Entries: 10 crystals that contain nitrogen. Columns: density, longitudinal speed of sound and Poisson's ratio, as calculated with PET-OMat-S in UPET.

| crystal | density (g/cm³) | longitudinal speed of sound (km/s) | Poisson's ratio |
|---|---|---|---|
| Ta4CrRu3N4 (I4mm) | 13.11 | 5.83 | 0.30 |
| TiNbCrN3 (P-3m1) | 6.64 | 7.88 | 0.29 |
| TiVCrN3 (P3m1) | 5.91 | 8.46 | 0.27 |
| Zr2Ti3N5 (C2/m) | 6.13 | 8.35 | 0.27 |
| YInN2 (Pm) | 6.93 | 6.13 | 0.27 |
| ZrHfN2 (C2/m) | 10.35 | 6.40 | 0.25 |
| ZrHfN2 (Pmmn) | 10.35 | 6.43 | 0.25 |
| TiNbCN (I4_1md) | 6.51 | 8.67 | 0.25 |
| Sc2AlN3 (C2/m) | 4.15 | 9.71 | 0.22 |
| ScZrN2 (Pmmn) | 5.77 | 8.50 | 0.21 |

- Sc2AlN3 has the highest longitudinal speed of sound (9.71 km/s), Ta4CrRu3N4 the lowest (5.83 km/s).
- Where the longitudinal speed of sound is higher, the density is lower in most cases.
- The comparison between TiNbCN and TiVCrN3 breaks the pattern. The longitudinal speed of sound is 8.67 km/s for TiNbCN and 8.46 km/s for TiVCrN3, but the density of TiNbCN, 6.51 g/cm³, is higher than the 5.91 g/cm³ found for TiVCrN3.
- Averaged over the 4 crystals that contain titanium, the longitudinal speed of sound is 8.34 km/s, against 7.17 km/s for the remaining ones.

Calculations like these leave open whether each crystal can be made. A few have never existed outside of paper.